**Calculated Debye temperature, longitudinal speed of sound, Young's modulus and density for crystals of three elements**

The table gives Debye temperature, longitudinal speed of sound, Young's modulus and density for 13 crystals of three elements, calculated with HSE06 in the unnamed plane-wave code.

\begin{tabular}{lrrrrr}
\hline
crystal & structure & elastic Debye temperature (K) & longitudinal speed of sound (km/s) & Young's modulus (GPa) & density (g/cm³) \\
\hline
Al2HgTe4 & P-42m & 185.37 & 3.19 & 45.1 & 5.549 \\
La2CuAu & P4/mmm & 187.62 & 3.25 & 63.0 & 8.560 \\
La2CuAg & P4/mmm & 195.10 & 3.36 & 56.3 & 6.998 \\
CdPb3Se4 & Pm-3m & 208.21 & 3.40 & 72.2 & 7.817 \\
CoPtH6 & R-3 & 346.54 & 3.47 & 76.2 & 7.463 \\
GaNi4Ge3 & Im-3m & 219.76 & 4.56 & 56.9 & 8.812 \\
Co2IrSn3 & Cmmm & 362.02 & 5.06 & 215.2 & 10.513 \\
CaMnF6 & Fm-3m & 407.77 & 6.05 & 67.0 & 2.603 \\
Hf3C2N & I4/mmm & 576.04 & 6.47 & 502.0 & 13.019 \\
WSiGe & I4mm & 560.88 & 6.52 & 444.3 & 11.137 \\
ZnCo2Si & P4/mmm & 536.04 & 6.53 & 266.8 & 8.153 \\
HfTa3C4 & Pmmm & 600.49 & 6.74 & 571.9 & 14.109 \\
InMoO4 & Cmmm & 552.86 & 7.25 & 240.7 & 6.379 \\
\hline
\end{tabular}

Of all entries, HfTa3C4 has the highest density (14.109 g/cm³) and CaMnF6 the lowest (2.603 g/cm³). Broadly, density rises with Young's modulus. The tendency fails for InMoO4 and GaNi4Ge3: Young's modulus 240.7 GPa against 56.9 GPa, density 6.379 g/cm³ against 8.812 g/cm³. The crystal with the higher Young's modulus, InMoO4, has the lower density.